Crystals that contain fluorine compared by band gaps

For 15 crystals that contain fluorine, the table gives the band gaps as calculated with PW91 in FLEUR. We use crystal structures that were previously relaxed with PBE. The mean atomic mass is fixed by the formula and needs no calculation.

| crystal | mean atomic mass (u) | band gap (eV) |
|---|---|---|
| Tl2SiF6 (Fm-3m) | 61 | 5.03 |
| Cs2SiF6 (Fm-3m) | 45 | 6.92 |
| TaO2F (P4/mmm) | 58 | 1.58 |
| MgZrF6 (Fm-3m) | 29 | 6.80 |
| CsNaF2 (R-3m) | 48 | 5.53 |
| LiAgF2 (Pmn2_1) | 38 | 1.25 |
| CaClF (P4/nmm) | 32 | 5.65 |
| KZnF3 (cubic perovskite) | 32 | 3.73 |
| LiAlF4 (R-3m) | 18 | 6.47 |
| Li2NbF6 (P-31m) | 25 | 0.00 |
| Na2BrF (Pmmn) | 36 | 3.28 |
| LuF3 (ReO3 type) | 58 | 6.24 |
| KF (rock salt) | 29 | 6.03 |
| CsCuF2 (R-3m) | 59 | 0.46 |
| BaCaCl2F2 (Imma) | 48 | 5.55 |

The largest band gap belongs to Cs2SiF6, with 6.92 eV. At the other end, the band gap of Li2NbF6 is smallest, with 0.00 eV. The band gap and the mean atomic mass show no clear relation in this table. For the 3 crystals that contain lithium, we find a mean band gap of 2.57 eV. The remaining crystals average 4.73 eV.